This table shows the lattice parameter a, Poisson's ratio and maximum zone-centre phonon frequency without LO shift of 12 crystals of the CsCl type. None of the values is measured: all were calculated in the unnamed plane-wave code with r2SCAN.

| crystal | a (Å) | Poisson's ratio | max. phonon at Γ, no LO shift (cm⁻¹) |
|---|---|---|---|
| GaNi | 2.878 | 0.3719 | 214 |
| CuPd | 2.980 | 0.3668 | 213 |
| ZnCu | 2.919 | 0.3614 | 208 |
| GaCo | 2.844 | 0.3192 | 245 |
| LaCd | 3.933 | 0.3174 | 98 |
| MgAg | 3.305 | 0.3070 | 205 |
| ScCu | 3.235 | 0.3021 | 193 |
| GaRu | 2.998 | 0.2999 | 221 |
| AlNi | 2.863 | 0.2969 | 309 |
| YCu | 3.463 | 0.2862 | 145 |
| ScCd | 3.522 | 0.2830 | 175 |
| SrHg | 3.967 | 0.2648 | 88 |

- If we compare the lattice parameter a with the maximum zone-centre phonon frequency without LO shift, we see a general tendency for a larger lattice parameter a to come with a lower maximum zone-centre phonon frequency without LO shift.
- The tendency is not without exceptions. Compare GaRu with ZnCu: the lattice parameter a of GaRu, 2.998 Å, is larger than the 2.919 Å of ZnCu, and yet the maximum zone-centre phonon frequency without LO shift of GaRu, 221 cm⁻¹, is higher than that of ZnCu, 208 cm⁻¹.
- The maximum zone-centre phonon frequency without LO shift ranges from 88 cm⁻¹ for SrHg to 309 cm⁻¹ for AlNi.
- A similar lattice parameter a does not mean a similar maximum zone-centre phonon frequency without LO shift. GaNi (2.878 Å) and AlNi (2.863 Å) show this, with maximum zone-centre phonon frequencies without LO shift of 214 cm⁻¹ and 309 cm⁻¹.